For 8 point defects in crystals that contain germanium, the table reports the maximum atomic spin moment and gap between filled and empty levels. These are calculated values: VASP was used with optB88-vdW throughout. All crystal structures in this set come from an earlier relaxation with PBEsol.

```
crystal,crystal structure,defect,max. spin moment of an atom (μB),gap between filled and empty levels (eV)
Mg2SiGeO6,R3,"Ge vacancy, cell of 39 atoms",0.47,0.000
Mg4Si2GeSnN8,P1,"Si vacancy (site 1 of 2), cell of 31 atoms",0.49,0.098
SiGe3Sn2N8,Cm,"Sn vacancy (4-fold site), cell of 27 atoms",0.57,0.026
Si2GeN4,Pm,"C-doped, cell of 28 atoms",0.36,0.384
Ge3N4,I-43d,"C-doped, cell of 28 atoms",0.37,0.804
Zr3GeO8,Cmmm,"Zr vacancy (site 1 of 2), cell of 23 atoms",0.79,0.318
GeO2,P3_221,16.7% Al,0.23,0.021
YNbGe2O8,I-4,"Nb-on-Ge antisite (site 2 of 2), cell of 24 atoms",0.40,0.000
```

The 4 crystals that contain oxygen have a mean gap between filled and empty levels of 0.085 eV, and the others one of 0.328 eV. Comparing the maximum atomic spin moment with the gap between filled and empty levels across the table, no clear pattern appears.